Here we look at 11 films with (111) faces. For each one, the table gives the surface energy and mean nearest-neighbour distance as calculated with SevenNet-0 using SevenNet.

| crystal | crystal structure | film | surface energy (J/m²) | mean nearest-neighbour distance (Å) |
|---|---|---|---|---|
| In2Pt(111) | antifluorite | 11.2 Å | 0.52 | 2.788 |
| FeNi3(111) | Cu3Au type | 4.0 Å | 1.84 | 2.411 |
| LaPb3(111) | Cu3Au type | 5.7 Å | 0.37 | 3.214 |
| Li2Te(111) | antifluorite | 11.3 Å | 0.23 | 2.790 |
| Ge(111) | Pm-3m | 7.7 Å | 0.42 | 2.596 |
| In8Ag3Au(111) | Pm-3m | 11.4 Å | 0.38 | 2.885 |
| Co3Pt(111) | Cu3Au type | 4.2 Å | 1.48 | 2.445 |
| InAg3(111) | Cu3Au type | 9.8 Å | 0.57 | 2.975 |
| TaCo3(111) | Cu3Au type | 8.3 Å | 1.95 | 2.508 |
| Mg2Sn(111) | antifluorite | 7.9 Å | 0.48 | 2.890 |
| CoSi2(111) | fluorite | 12.3 Å | 0.86 | 2.296 |

One trend stands out: when the mean nearest-neighbour distance is larger, the surface energy is in most cases lower. Looking closely, InAg3(111) and Li2Te(111) do not fit the pattern. The mean nearest-neighbour distance is 2.975 Å for InAg3(111) and 2.790 Å for Li2Te(111), while the surface energy is 0.57 J/m² for InAg3(111) and 0.23 J/m² for Li2Te(111), so the surface energy of InAg3(111) is higher.

Another counterexample comes from TaCo3(111) and CoSi2(111). If you look at the mean nearest-neighbour distance, TaCo3(111) has the larger value (2.508 Å against 2.296 Å). Now look at the surface energy. Here TaCo3(111) has 1.95 J/m² and CoSi2(111) has 0.86 J/m², so the surface energy of TaCo3(111) is higher than that of CoSi2(111). Among these crystals, LaPb3(111) has the largest mean nearest-neighbour distance (3.214 Å). The smallest value, 2.296 Å, is found for CoSi2(111).